The table lists the outward shift of the neighbours and maximum shift of a host atom of 11 point defects in crystals that contain boron. All values were calculated with PBEsol in VASP.

| crystal | crystal structure | defect | mean outward shift of neighbours (Å) | max. shift of a host atom (Å) |
|---|---|---|---|---|
| AlBAsN | Cm | N vacancy, cell of 35 atoms | 0.26 | 1.242 |
| Al4B2Sb3As3 | P3m1 | As vacancy (next to 1 Al and 3 B), cell of 35 atoms | 0.22 | 1.093 |
| LiB2C4 | Amm2 | C vacancy (site 1 of 3), cell of 27 atoms | 0.39 | 0.438 |
| MgScB4 | Pmmm | B vacancy (site 2 of 2), cell of 23 atoms | 0.16 | 0.172 |
| BSb | – | B vacancy, sheet, cell of 31 atoms | -0.15 | 0.154 |
| NbFeB | P-62m | B vacancy (6-fold site), cell of 26 atoms | 0.11 | 0.143 |
| BP | zinc blende | P vacancy, cell of 53 atoms | 0.13 | 0.132 |
| YNbB4 | Pmmm | Nb vacancy, cell of 23 atoms | 0.04 | 0.070 |
| CaRh2B2 | Fddd | Ca vacancy, cell of 29 atoms | 0.01 | 0.068 |
| FeNiB2 | Amm2 | Fe-on-Ni antisite, cell of 24 atoms | -0.03 | 0.063 |
| Ni2B | I4/mcm | B vacancy, cell of 23 atoms | 0.00 | 0.035 |

Crystals with a larger maximum shift of a host atom tend to have a larger outward shift of the neighbours. An exception is the B vacancy in BSb. Its maximum shift of a host atom of 0.154 Å is larger than the 0.070 Å of the Nb vacancy in YNbB4. Its outward shift of the neighbours of -0.15 Å is smaller than the 0.04 Å of the Nb vacancy in YNbB4. The outward shift of the neighbours is largest for the C vacancy in LiB2C4, at 0.39 Å, and smallest for the B vacancy in BSb, at -0.15 Å.